The table lists density of states near the Fermi level and volume per atom for 9 crystals of space group P6/mmm, calculated with WC in SIESTA 5.4.2.

```
crystal    DOS within 0.2 eV of the Fermi level (states/eV per atom)  volume per atom (Å³)
TiNbB4                                                          0.24                  8.82
HfNbB4                                                          0.23                  9.47
ZrNbB4                                                          0.23                  9.62
ZrB2                                                            0.10                 10.13
YB2                                                             0.32                 11.89
Li4CuAsF3                                                       0.45                 12.39
MgCu2                                                           0.33                 13.91
Ti                                                              0.96                 16.54
SrAg5                                                           0.40                 21.14
```

Ti has the highest density of states near the Fermi level, at 0.96 states/eV per atom. ZrB2 has the lowest, at 0.10 states/eV per atom. Crystals with a higher density of states near the Fermi level tend to have a larger volume per atom as well. The tendency does not hold for TiNbB4 compared with ZrB2. With density of states near the Fermi level values of 0.24 states/eV per atom and 0.10 states/eV per atom, their volumes per atom are 8.82 Å³ and 10.13 Å³, so the volume per atom of TiNbB4 is smaller. Of the crystals listed, 5 contain boron. Their mean density of states near the Fermi level is 0.22 states/eV per atom, against 0.54 states/eV per atom for the others.